Calculated formation energy and mean nearest-neighbour distance of crystals of three elements

The table below contains 14 crystals of three elements, together with their formation energy and mean nearest-neighbour distance as calculated in SIESTA with vdW-DF-C09. The mean atomic mass is not a result of the calculations, but follows directly from the formula.

```
crystal   structure  formation energy (eV/atom)  mean nearest-neighbour distance (Å)  mean atomic mass (u)
NiRuBi2       P-3m1                        0.29                               2.7282                144.43
BiSbTe4        C2/m                       -0.07                               3.1102                140.19
In2TeSe      P6_3mc                       -0.38                               2.7630                109.05
MgCdTe2         R3m                       -0.53                               2.7927                 97.98
GeSb2Se4      I-4m2                       -0.18                               2.8262                 90.29
GeSnSe4       P-3m1                       -0.27                               2.6904                 84.54
Cd2SeS           Cm                       -0.62                               2.5709                 83.96
Li2GeTe3       Imm2                       -0.45                               2.6475                 78.22
ZrHf2S6        C2/m                       -1.85                               2.5379                 71.17
Co2NiAg        Pmm2                        0.34                               2.4753                 71.11
Cd2SO        P4/mmm                       -0.82                               2.5151                 68.22
AgSbCl4         P-1                       -0.76                               2.5829                 61.91
LuVS6            Pm                       -1.12                               2.2964                 52.28
LuAlO3          R3c                       -3.56                               1.9443                 49.99
```

- The mean nearest-neighbour distance ranges from 1.9443 Å for LuAlO3 to 3.1102 Å for BiSbTe4.
- In most cases, the crystals with a larger mean nearest-neighbour distance are also those with a higher mean atomic mass.
- The tendency does not hold for every pair. For GeSb2Se4, the mean nearest-neighbour distance is larger than for NiRuBi2 (2.8262 Å and 2.7282 Å), but the mean atomic mass is lower (90.29 u and 144.43 u).
- Although the mean nearest-neighbour distance of NiRuBi2 (2.7282 Å) is close to that of GeSnSe4 (2.6904 Å), their mean atomic mass differs clearly: 144.43 u against 84.54 u.